### Films that contain hafnium: computed mean nearest-neighbour distance, work function and surface energy

The calculations covered 6 films that contain hafnium. They were done in the unnamed plane-wave code with PBEsol. The table records the mean nearest-neighbour distance, work function and surface energy for each.

```
crystal	crystal structure	film	mean nearest-neighbour distance (Å)	work function (eV)	surface energy (J/m²)
HfTaNbC3(11-20)	P3m1	6.4 Å	2.1125	3.988	3.7
HfTiN(010)	Cmmm	15.0 Å	2.1153	3.609	2.9
HfTa2C3(001)	I4/mmm	6.7 Å	2.1766	3.549	1.9
Hf4N3(100)	I4/mmm	9.0 Å	2.1841	2.864	1.8
Hf2Cu(001)	I4/mmm	11.0 Å	2.7645	4.071	2.8
Hf2In5(100)	P4/mbm	15.3 Å	2.9686	3.857	1.4
```

We saw a tendency in the table. Where the mean nearest-neighbour distance was larger, the surface energy was mostly lower. An exception appeared with Hf2Cu(001). Its mean nearest-neighbour distance of 2.7645 Å exceeded the 2.1766 Å of HfTa2C3(001). Its surface energy of 2.8 J/m² was nonetheless higher than that of HfTa2C3(001), which was 1.9 J/m². HfTaNbC3(11-20) had the highest surface energy in the table, 3.7 J/m². Hf2In5(100) had the lowest, 1.4 J/m².